**Calculated distance to the site's neighbours and change in volume per atom for bismuth-doped crystals**

I ran r2SCAN calculations in VASP on 9 bismuth-doped crystals to get their distance to the site's neighbours and change in volume per atom. The table gives the results.

| crystal | crystal structure | defect | mean distance to neighbours (Å) | change in volume (%) |
|---|---|---|---|---|
| Si3N4 | I-43d | Bi-doped, cell of 28 atoms | 2.165 | 6.398 |
| Si3Sn3N8 | P-6 | Bi-doped, cell of 28 atoms | 2.158 | 6.129 |
| Nb2VCN2 | P-6m2 | Bi-doped, cell of 24 atoms | 2.371 | 6.024 |
| MoP | WC type | Bi-doped, cell of 36 atoms | 2.671 | 3.548 |
| Si4Ge5Sn | Cm | Bi-doped, cell of 30 atoms | 2.736 | 2.834 |
| TiSiC2 | P3m1 | Bi-doped, cell of 48 atoms | 2.270 | 2.651 |
| HgSe | zinc blende | Bi-doped, cell of 32 atoms | 2.796 | 1.572 |
| Te5Se | C2 | Bi-doped, cell of 36 atoms | 2.952 | −0.461 |
| CdPbSe2 | P6_3mc | Bi-doped, cell of 32 atoms | 2.774 | −0.465 |

As a rule, a larger distance to the site's neighbours goes with a smaller change in volume per atom in this table. Compare Bi-doped MoP with Bi-doped TiSiC2: the first has the larger distance to the site's neighbours (2.671 Å against 2.270 Å) and still the larger change in volume per atom (3.548 % against 2.651 %). I get a mean distance to the site's neighbours of 2.231 Å for the 3 crystals that contain nitrogen and 2.700 Å for the remaining ones.